Calculated values of density, band gap, formation energy and mean nearest-neighbour distance are given below for 10 crystals that contain iodine. All were obtained with PBEsol in VASP.

```
crystal,structure,density (g/cm³),band gap (eV),formation energy (eV/atom),mean nearest-neighbour distance (Å)
LiScI2N2,P2_1/c,3.411,0.0,-0.8706,2.114
Cu6ICl5,Cmmm,5.586,0.0,-0.2177,2.432
LiCuIBr,P3m1,4.458,1.7,-0.9384,2.499
Cs2SnI4Cl2,I4/mmm,4.468,0.4,-1.2634,2.977
Cs2Sn2I3Cl3,P-4m2,4.080,0.2,-1.2596,3.109
Rb2LiSbI6,Fm-3m,4.357,1.6,-1.1361,3.153
K4HI3,P4/mmm,2.808,3.1,-1.2121,3.224
CsRbPb2I6,Pmn2_1,5.401,2.3,-1.1894,3.286
RbSrI3,Pnma,4.244,3.5,-1.8119,3.323
CsNaPb2I6,P4/mmm,4.549,1.2,-0.9946,3.365
```

For CsNaPb2I6, a mean nearest-neighbour distance of 3.365 Å is obtained, the largest in the table. The smallest, 2.114 Å, is obtained for LiScI2N2. The band gap and the mean nearest-neighbour distance tend to rise together, with a larger band gap usually accompanied by a larger mean nearest-neighbour distance. The tendency does not hold for K4HI3 compared with CsNaPb2I6. With band gap values of 3.1 eV and 1.2 eV, their mean nearest-neighbour distances are 3.224 Å and 3.365 Å, so the mean nearest-neighbour distance of K4HI3 is smaller.

Calculations of this kind do not show whether all of these crystals can be made, and some of them exist only on paper.